### A survey of crystals of space group Amm2 by calculated effective hole mass and band gap

Calculations with r2SCAN in VASP 6.6.1 supply the effective hole mass and band gap of the 8 crystals of space group Amm2 gathered in the following table. All structures had first been relaxed with PBEsol. Only the mean atomic mass was not calculated, since it follows directly from the formula.

\begin{tabular}{lrrr}
\hline
crystal & hole mass (mₑ) & mean atomic mass (u) & band gap (eV) \\
\hline
Ca4SbPO & 0.422 & 47 & 1.358 \\
NbAlPb2O6 & 0.492 & 63 & 1.624 \\
HfTiPb2O6 & 0.563 & 74 & 2.643 \\
TiSnPb2O6 & 0.600 & 68 & 2.681 \\
ZrSnPb2O6 & 0.667 & 72 & 2.759 \\
BaSrZr2O6 & 1.289 & 50 & 3.826 \\
CrMoO6 & 1.457 & 30 & 1.685 \\
KHf2BiO6 & 1.753 & 70 & 4.071 \\
\hline
\end{tabular}

The band gap ranges from 1.358 eV for Ca4SbPO to 4.071 eV for KHf2BiO6. Broadly, the effective hole mass and the band gap move in the same direction: the larger the one, the larger the other, with some exceptions. Against this tendency, CrMoO6 has a larger effective hole mass than TiSnPb2O6 (1.457 mₑ against 0.600 mₑ) but a smaller band gap (1.685 eV against 2.681 eV).